Each row of the table below is one of 9 crystals that contain sulfur. The columns give the volume per atom, elastic constant C11, minimum optical phonon frequency and Debye temperature, which we calculated with MACE-MPA-0 in MACE.

```
crystal     structure  volume per atom (Å³)  C11 (GPa)  min. optical phonon at Γ (cm⁻¹)  elastic Debye temperature (K)
CaBe6CdS8       P-42m                17.660      103.6                               71                            371
Zr2HfS6         P-3m1                18.425      271.9                               42                            406
InMo4S8         F-43m                18.965      145.1                               87                            367
LiInS2           R-3m                19.017      120.9                              138                            356
BPS4              I-4                19.487       67.7                              115                            369
EuZnS2           R-3m                20.951       89.7                               40                            201
Li2MnSnS4       I-42m                22.080       57.9                              100                            286
Sc2CuAgS4         I-4                22.964       64.1                               33                            202
Mg3Cd3SeS5       P3m1                25.434       80.3                               27                            244
```

The highest Debye temperature in the table belonged to Zr2HfS6, with 406 K, and the lowest to EuZnS2, with 201 K. As a rule, a higher Debye temperature went along with a smaller volume per atom in this table. The rule was a tendency, and it had exceptions. The trend did not hold for every pair. Mg3Cd3SeS5 had the higher Debye temperature (244 K against 201 K), yet its volume per atom (25.434 Å³) was larger than that of EuZnS2 (20.951 Å³).